Calculations with MACE-MPA-0 in MACE 0.3.16 gave the formation energy, density and mean nearest-neighbour distance of 19 crystals that contain lanthanum, which are listed in the table. Mean atomic masses were taken from the chemical formulas, not from the calculations.

| crystal | structure | formation energy (eV/atom) | density (g/cm³) | mean atomic mass (u) | mean nearest-neighbour distance (Å) |
|---|---|---|---|---|---|
| La2AgAu4Pb | R-3m | -0.6329 | 11.9 | 173 | 3.068 |
| LaHfCoAu | Amm2 | -0.2879 | 11.3 | 143 | 2.613 |
| LaTaCd2N4 | I-4m2 | -0.4715 | 8.7 | 75 | 2.213 |
| La2SnPbO6 | P4/mmm | -1.9862 | 7.4 | 70 | 2.259 |
| LaLuTi2O6 | P4/mmm | -3.1731 | 7.1 | 51 | 2.099 |
| NaLaZrHfO6 | Cm | -3.3676 | 6.4 | 53 | 2.151 |
| LaTaO4 | C2/m | -3.3433 | 6.3 | 64 | 2.015 |
| Ba2LaCu3O6 | P4/mmm | -2.0068 | 6.1 | 58 | 2.127 |
| La2ScAlO6 | C2/m | -3.5587 | 6.0 | 45 | 2.037 |
| La4Se3O3 | P2/m | -2.5885 | 6.0 | 84 | 2.581 |
| CaLaAgTeO6 | F-43m | -1.8557 | 5.9 | 51 | 2.163 |
| La3Al2Ga2Cl | Cm | -0.9070 | 5.4 | 81 | 2.810 |
| K2LaNdO4 | I-4m2 | -2.6723 | 4.9 | 53 | 2.425 |
| LaYAl2O6 | P-3m1 | -3.2915 | 4.9 | 38 | 1.960 |
| LaBr3 | P6_3/m | -2.2087 | 4.9 | 95 | 3.083 |
| LaAl2 | cubic Laves | -0.5029 | 4.8 | 64 | 3.042 |
| NaLaSn2O6 | C2/m | -2.1664 | 4.6 | 50 | 2.075 |
| LaMgAlO4 | Aem2 | -3.0431 | 4.4 | 36 | 1.920 |
| LaScSi2O7 | C2 | -3.3480 | 4.1 | 32 | 1.748 |

Where the mean nearest-neighbour distance was larger, the mean atomic mass was usually higher too. CaLaAgTeO6 (mean nearest-neighbour distance 2.163 Å, mean atomic mass 51 u) and LaTaO4 (mean nearest-neighbour distance 2.015 Å, mean atomic mass 64 u) did not fit: the crystal with the larger mean nearest-neighbour distance had the lower mean atomic mass. Of all entries, LaBr3 gave the largest mean nearest-neighbour distance (3.083 Å) and LaScSi2O7 the smallest (1.748 Å). For La2AgAu4Pb the mean nearest-neighbour distance was 3.068 Å and the mean atomic mass 173 u. For LaBr3 the mean nearest-neighbour distance was close, at 3.083 Å, but the mean atomic mass was 95 u.